# Crystals that contain nickel: density and mean nearest-neighbour distance

Calculations with PBEsol in VASP 6.6.1 were carried out for 17 crystals that contain nickel. The table lists the resulting density and mean nearest-neighbour distance. The mean atomic mass listed was obtained from the formula of each crystal.

```
crystal                 density (g/cm³)  mean nearest-neighbour distance (Å)  mean atomic mass (u)
Ta2NiO6 (Cmmm)                      8.5                                 1.95                    57
CoNiF4 (P2_1/c)                     4.8                                 1.99                    32
CoNiSi2 (P2_1/m)                    6.2                                 2.25                    43
Ni6PtIrSi8 (Pm)                     8.0                                 2.30                    60
Ni3IrSi8 (P4/mmm)                   6.1                                 2.35                    49
V3Ni (Pm-3n)                        7.2                                 2.37                    53
Ti2Ni2SiGe (P-4m2)                  6.1                                 2.40                    52
LuNi4As2 (P4_2/mnm)                10.0                                 2.42                    80
NiPt4W2Si5 (Pm)                    12.9                                 2.43                   112
Co3Ni3Cu2 (Pmm2)                    9.4                                 2.43                    60
Fe6CoNi5 (P4/mmm)                   8.8                                 2.47                    57
SmNiPtSi2 (I4mm)                    9.3                                 2.48                    92
Ni2SiGe (Heusler)                   7.7                                 2.49                    55
Al3Ni4Pt (Im-3m)                    8.8                                 2.50                    64
Ga4NiCu4Au (P4mm)                   9.7                                 2.52                    79
Al8CoNiPt2Ru4 (I4/mmm)              9.0                                 2.55                    70
HfAlNi2 (Heusler)                   9.9                                 2.60                    81
```

The upper end of the density range was 12.9 g/cm³, for NiPt4W2Si5. The lower end was 4.8 g/cm³, for CoNiF4. A higher mean atomic mass mostly went together with a higher density. Ni6PtIrSi8 and Fe6CoNi5 went against this trend. Ni6PtIrSi8 had the higher mean atomic mass of the two (60 u against 57 u), yet its density was lower: 8.0 g/cm³ against 8.8 g/cm³. The lower density of Ni6PtIrSi8 compared with Fe6CoNi5 came from its volume per atom of 12.557 Å³, against 10.770 Å³. Density equals mean atomic mass divided by volume per atom, so the larger volume outweighed the heavier atoms of Ni6PtIrSi8. A mean density of 9.6 g/cm³ was found for the 5 crystals that contain platinum, compared with 7.9 g/cm³ for the remainder.